## Calculated outward shift of the neighbours, density of states near the Fermi level and defect formation energy across point defects in crystals that contain titanium

The table lists the outward shift of the neighbours, density of states near the Fermi level and defect formation energy of 8 point defects in crystals that contain titanium, which we calculate with PBE in GPAW.

```
crystal     crystal structure                                      defect  mean outward shift of neighbours (Å)  DOS within 0.4 eV of the Fermi level (states/eV per atom)  defect formation energy (eV)
TiCu                  WC type         Ti-on-Cu antisite, cell of 36 atoms                                  0.08                                                      1.037                          -0.6
Hf3TiC4                  R-3m  Hf vacancy (site 1 of 2), cell of 31 atoms                                  0.08                                                      0.296                           9.3
TiTaNbC3                 P3m1                Ti vacancy, cell of 23 atoms                                  0.06                                                      0.273                           6.3
TiAl4                    Immm         Al-on-Ti antisite, cell of 35 atoms                                  0.02                                                      0.608                          -0.2
Ti4InSbC2               P-6m2         Ti-on-Sb antisite, cell of 32 atoms                                  0.01                                                      0.595                           0.8
Ti2AlC               P6_3/mmc                Al vacancy, cell of 31 atoms                                  0.01                                                      0.517                           2.9
TiSi                     Pnma                Si vacancy, cell of 31 atoms                                 -0.02                                                      0.577                           1.2
TiCoSi2Ge2                R3m         Co-on-Ti antisite, cell of 24 atoms                                 -0.04                                                      0.476                           1.6
```

Sorting by the density of states near the Fermi level leaves the outward shift of the neighbours without any clear pattern.